Data on crystals that contain chromium: volume per atom and maximum atomic spin moment

The table below lists the volume per atom and maximum atomic spin moment of 9 crystals that contain chromium, all calculated with PBE in VASP.

```
crystal             volume per atom (Å³)  max. spin moment of an atom (μB)
Mn3Cr3As2 (C2)                      12.7                               2.1
MgCr2Ni4Ge6 (Cmmm)                  14.1                               1.9
ZrCr6Ge6 (P6/mmm)                   14.1                               0.0
YCr6Ge6 (P6/mmm)                    14.4                               0.0
CaCr2GeC (Cmcm)                     14.8                               0.0
Cr2CuS4 (P2/m)                      16.6                               2.7
CrSi3P3 (P2_1)                      17.3                               2.6
CrSi (zinc blende)                  20.5                               2.3
CaCrSi (P6_3/mmc)                   21.7                               3.5
```

In general, a larger volume per atom goes along with a larger maximum atomic spin moment in this set. The tendency does not hold for every pair. YCr6Ge6 has the larger volume per atom (14.4 Å³ against 12.7 Å³ for Mn3Cr3As2), yet its maximum atomic spin moment of 0.0 μB is smaller than that of Mn3Cr3As2, at 2.1 μB. Of all the crystals in the table, CaCrSi shows the largest volume per atom (21.7 Å³) and Mn3Cr3As2 the smallest (12.7 Å³).